We ran PBEsol calculations in VASP for 9 crystals of four elements. The table gives the resulting bulk modulus, electronic permittivity and static permittivity for each of them.

| crystal | bulk modulus (GPa) | electronic relative permittivity | static relative permittivity |
|---|---|---|---|
| Rb2KTaO8 (I-42m) | 32.4 | 2.773 | 9.63 |
| Sr2ScVO6 (I4/m) | 166.6 | 6.548 | 135.33 |
| Na3ScIn2S6 (C2/m) | 52.3 | 6.211 | 15.64 |
| ScInAg2O4 (P-3m1) | 130.5 | 5.879 | 11.31 |
| Ba2NbAlO6 (Fm-3m) | 173.7 | 4.944 | 25.60 |
| Ba3ZrHf2O9 (P4/mmm) | 170.6 | 4.794 | 49.11 |
| RbK3Na4Te4 (P-43m) | 16.6 | 3.978 | 7.52 |
| Y2VAsO8 (I-4m2) | 137.2 | 3.970 | 10.63 |
| Sc2Al2GaN5 (R-3m) | 231.1 | 8.583 | 38.79 |

On the whole, a higher static permittivity tends to come with a higher bulk modulus. Sr2ScVO6 and Ba2NbAlO6 go against this tendency. With a static permittivity of 135.33, Sr2ScVO6 is above Ba2NbAlO6 (25.60), while the bulk modulus of Sr2ScVO6, 166.6 GPa, is lower than that of Ba2NbAlO6, 173.7 GPa. Likewise, Na3ScIn2S6 does not follow the tendency when set beside Y2VAsO8. Its static permittivity (15.64) is higher than that of Y2VAsO8 (10.63), while its bulk modulus (52.3 GPa) is lower than that of Y2VAsO8 (137.2 GPa).